## The maximum shift of a host atom, defect formation energy and outward shift of the neighbours of selected point defects in crystals that contain tantalum, as calculated

For 9 point defects in crystals that contain tantalum, we report the maximum shift of a host atom, defect formation energy and outward shift of the neighbours as obtained from calculations with PET-MAD-S 1.6, run in UPET.

| crystal | crystal structure | defect | max. shift of a host atom (Å) | defect formation energy (eV) | mean outward shift of neighbours (Å) |
|---|---|---|---|---|---|
| TiTaSi4 | Amm2 | Ti-on-Ta antisite, cell of 30 atoms | 0.038 | -0.7 | -0.028 |
| TaNbN | P31m | Nb-on-Ta antisite, cell of 27 atoms | 0.017 | 0.0 | 0.014 |
| TaMoSe4 | – | Mo vacancy, sheet, cell of 35 atoms | 0.121 | 4.8 | 0.074 |
| TaMoS4 | – | Ta-on-Mo antisite, sheet, cell of 36 atoms | 0.047 | -0.6 | 0.028 |
| Zr2TaC3 | P-3m1 | Zr-on-Ta antisite, cell of 24 atoms | 0.056 | -0.5 | 0.056 |
| TaAl6Cu2Mo2 | Cm | Cu-on-Al antisite (next to 5 Al, 3 Cu, 2 Mo and 2 Ta), cell of 33 atoms | 0.208 | 1.1 | -0.020 |
| ZrTaC2 | R-3m | Zr-on-Ta antisite, cell of 28 atoms | 0.063 | -0.6 | 0.062 |
| Ta3Al5 | Pmmm | Al vacancy (site 1 of 4), cell of 31 atoms | 0.070 | 1.9 | -0.029 |
| Ti2TaNbRu4 | R-3m | Ru-on-Ta antisite, cell of 32 atoms | 0.179 | 1.3 | 0.087 |

- Among the crystals listed, the highest defect formation energy belongs to the Mo vacancy in TaMoSe4 (4.8 eV) and the lowest defect formation energy to the Ti-on-Ta antisite in TiTaSi4 (-0.7 eV).
- In general, the maximum shift of a host atom follows the defect formation energy: where the defect formation energy is higher, the maximum shift of a host atom is usually larger too.
- An example that runs the other way is the Nb-on-Ta antisite in TaNbN, whose defect formation energy of 0.0 eV is higher than the -0.6 eV of the Zr-on-Ta antisite in ZrTaC2, while its maximum shift of a host atom, 0.017 Å, is smaller than the 0.063 Å found for the Zr-on-Ta antisite in ZrTaC2.
- The same kind of departure appears when the Mo vacancy in TaMoSe4 is compared with the Cu-on-Al antisite in TaAl6Cu2Mo2. The defect formation energy of the Mo vacancy in TaMoSe4 is higher, at 4.8 eV versus 1.1 eV, while its maximum shift of a host atom is smaller, at 0.121 Å versus 0.208 Å.
- Splitting the table into the 3 crystals that contain molybdenum and all others gives mean defect formation energies of 1.8 eV and 0.2 eV, respectively.

All defects are neutral, and their energies refer to atoms exchanged with the pure elements.